### Surface energy and mean nearest-neighbour distance of films with (100) faces

The table lists surface energy and mean nearest-neighbour distance for 14 films with (100) faces. All values were calculated with MACE-MPA-0 in MACE.

| crystal | crystal structure | film | surface energy (J/m²) | mean nearest-neighbour distance (Å) |
|---|---|---|---|---|
| MoSiGe(100) | Pnma | 12.4 Å | 1.8 | 2.5325 |
| NbSiAs(100) | P4/nmm | 13.9 Å | 1.9 | 2.6019 |
| HfSnO4(100) | C2/m | 15.8 Å | 1.3 | 2.0676 |
| MgZn4O5(100) | I-4 | 7.2 Å | 1.7 | 1.9497 |
| BaSrZrHfO6(100) | I-4 | 5.9 Å | 0.9 | 2.1166 |
| Ga2AsP(100) | C2/m | 19.7 Å | 0.7 | 2.3716 |
| TiPtSi2(100) | Pmn2_1 | 8.1 Å | 1.2 | 2.5023 |
| Si3GeC2(100) | I-4m2 | 8.1 Å | 1.5 | 1.9622 |
| PrSbTe(100) | P4/nmm | 4.4 Å | 0.4 | 3.0246 |
| NiPd(100) | C2/m | 4.3 Å | 1.5 | 2.5349 |
| GaIn4As4P(100) | I-4m2 | 4.2 Å | 0.4 | 2.5446 |
| CeCu2Si2(100) | I4/mmm | 6.0 Å | 1.5 | 2.5116 |
| HfTiO4(100) | I-4m2 | 5.9 Å | 0.8 | 1.9098 |
| La2NiS4(100) | I4/mmm | 11.7 Å | 0.4 | 2.5391 |

PrSbTe(100) has the largest mean nearest-neighbour distance in the table, 3.0246 Å. The smallest mean nearest-neighbour distance belongs to HfTiO4(100), with 1.9098 Å. In this table, the mean nearest-neighbour distance does not follow the surface energy in any clear way.